**Calculated mean nearest-neighbour distance, shear modulus, formation energy and Debye temperature across crystals of space group P31m**

The table below lists the mean nearest-neighbour distance, shear modulus, formation energy and Debye temperature of 9 crystals of space group P31m, all calculated with PBEsol in VASP.

```
crystal      mean nearest-neighbour distance (Å)  shear modulus (GPa)  formation energy (eV/atom)  elastic Debye temperature (K)
Mg2Zn3CdO6                                 1.982                   37                      −1.815                            392
Al6As5N                                    2.223                   43                      −0.521                            411
Cd5HgSe6                                   2.638                   15                      −0.496                            171
Cd6Te5S                                    2.692                   14                      −0.406                            164
Al6Sb2As3P                                 2.457                   35                      −0.323                            348
Ga6As5N                                    2.239                   46                      −0.280                            351
In6As5N                                    2.433                   27                      −0.116                            243
Al2GaIn3Sb6                                2.701                   24                      −0.066                            223
Si6SnC5                                    1.833                  112                       0.278                            766
```

At the top end of the shear modulus range sits Si6SnC5 with 112 GPa, and at the bottom end sits Cd6Te5S with 14 GPa. In most cases, the crystals with a higher shear modulus also show a higher Debye temperature. Exceptions exist. Take Ga6As5N: its shear modulus, 46 GPa, is higher than that of Mg2Zn3CdO6, 37 GPa. Yet its Debye temperature, 351 K, is lower than that of Mg2Zn3CdO6, 392 K. In the series Al6As5N 43 GPa, Ga6As5N 46 GPa, In6As5N 27 GPa, only one element changes, moving down its group, but the shear modulus does not move in one direction all the way.